Below are 13 films with (11-20) faces with their surface energy, mean nearest-neighbour distance and band gap, as calculated using the unnamed code with PBEsol.

| crystal | crystal structure | film | surface energy (J/m²) | mean nearest-neighbour distance (Å) | band gap (eV) |
|---|---|---|---|---|---|
| Hg2TeSe(11-20) | P3m1 | 4.5 Å | 0.114 | 2.60 | 1.50 |
| K4PdPt(11-20) | R-3m | 8.0 Å | 0.253 | 3.18 | 0.76 |
| AlGaPN(11-20) | R3m | 6.9 Å | 0.521 | 1.92 | 0.63 |
| KBiS2(11-20) | R-3m | 6.1 Å | 0.582 | 2.84 | 0.83 |
| VTl2CS(11-20) | P-6m2 | 5.2 Å | 0.632 | 2.32 | 0.00 |
| AlAgS2(11-20) | P3m1 | 5.2 Å | 0.660 | 2.33 | 0.86 |
| Mn2ZnO6(11-20) | P-31m | 9.6 Å | 0.865 | 1.79 | 0.00 |
| TaPbSe2(11-20) | P-6m2 | 8.5 Å | 0.997 | 2.64 | 0.00 |
| YAl2Si2(11-20) | P-3m1 | 10.4 Å | 1.201 | 2.57 | 0.00 |
| Sc4GaPt3(11-20) | R-3m | 11.6 Å | 1.290 | 2.72 | 0.00 |
| W2SiGe(11-20) | P-6m2 | 6.3 Å | 1.837 | 2.50 | 0.00 |
| ZrHf5(11-20) | P-6m2 | 6.3 Å | 2.004 | 2.98 | 0.00 |
| Mg2ZnO3(11-20) | P-3m1 | 4.5 Å | 2.166 | 2.03 | 0.51 |

At the top of the surface energy range sits Mg2ZnO3(11-20) with 2.166 J/m². At the bottom is Hg2TeSe(11-20) with 0.114 J/m². As a general tendency, a higher surface energy goes with a smaller band gap in this table. Compare Mg2ZnO3(11-20) with VTl2CS(11-20). The surface energy of Mg2ZnO3(11-20) is higher (2.166 J/m² against 0.632 J/m²), yet its band gap (0.51 eV) is larger than that of VTl2CS(11-20) (0.00 eV).